# Films with (101) faces: calculated maximum atomic spin moment and mean nearest-neighbour distance

Calculations with PBEsol in VASP supply the maximum atomic spin moment and mean nearest-neighbour distance of 12 films with (101) faces, and the table collects the results.

```
crystal        crystal structure                     film  max. spin moment of an atom (μB)  mean nearest-neighbour distance (Å)
CaCo2As2(101)             I4/mmm                    7.4 Å                               0.0                               2.3723
Pd3Pt2Ru(101)                  –  14 Å, Ru at the surface                               0.2                               2.6678
Co10B3P2(101)                  –    8 Å, P at the surface                               1.1                               2.0717
LaFe2BiP(101)                  –   7 Å, Bi at the surface                               2.0                               2.4184
CsFe2As2(101)             I4/mmm                    7.2 Å                               2.2                               2.5446
Fe2B(101)                 I4/mcm                    8.0 Å                               2.4                               2.0626
FeNi(101)                 P4/mmm                   12.1 Å                               2.7                               2.4466
CrSb2(101)                I4/mcm                    8.5 Å                               2.8                               2.7051
BaMn2P2(101)              I4/mmm                   10.8 Å                               2.8                               2.4243
CsMn2P2(101)              I4/mmm                    7.3 Å                               2.9                               2.4773
NdCo2Ge2(101)             I4/mmm                    7.3 Å                               3.1                               2.4135
Sm2TeO2(101)              I4/mmm                    3.8 Å                               5.1                               2.3538
```

Of all the crystals in the table, Sm2TeO2(101) has the largest maximum atomic spin moment, at 5.1 μB, whereas CaCo2As2(101) has the smallest maximum atomic spin moment, at 0.0 μB. Knowing the maximum atomic spin moment of a crystal in this table tells us little about its mean nearest-neighbour distance, since the two are not related in any evident way.